Results for point defects in crystals that contain arsenic: maximum shift of a host atom and outward shift of the neighbours

For 7 point defects in crystals that contain arsenic, the table gives the maximum shift of a host atom and outward shift of the neighbours as calculated with PET-OMAD-S. The calculations were run in UPET.

```
crystal     crystal structure                                             defect  max. shift of a host atom (Å)  mean outward shift of neighbours (Å)
TaAs                  WC type                       As vacancy, cell of 35 atoms                            0.1                                -0.057
Ga3AlAs4                I-42m                As-on-Al antisite, cell of 40 atoms                            0.1                                 0.076
Ga6SbAs5                   R3         Ga vacancy (site 3 of 4), cell of 23 atoms                            0.2                                -0.165
BaAg2As2               I4/mmm                       Ba vacancy, cell of 24 atoms                            0.1                                -0.040
AlIn5As2P4               P3m1  P-on-As antisite (next to 4 In), cell of 36 atoms                            0.1                                -0.066
AlGa2As3                 Imm2                As-on-Al antisite, cell of 30 atoms                            0.1                                 0.088
CuGeAs           half-Heusler                As-on-Cu antisite, cell of 24 atoms                            0.2                                 0.134
```

There is no clear connection here between the outward shift of the neighbours and the maximum shift of a host atom. The outward shift of the neighbours ranges from -0.165 Å for the Ga vacancy in Ga6SbAs5 to 0.134 Å for the As-on-Cu antisite in CuGeAs.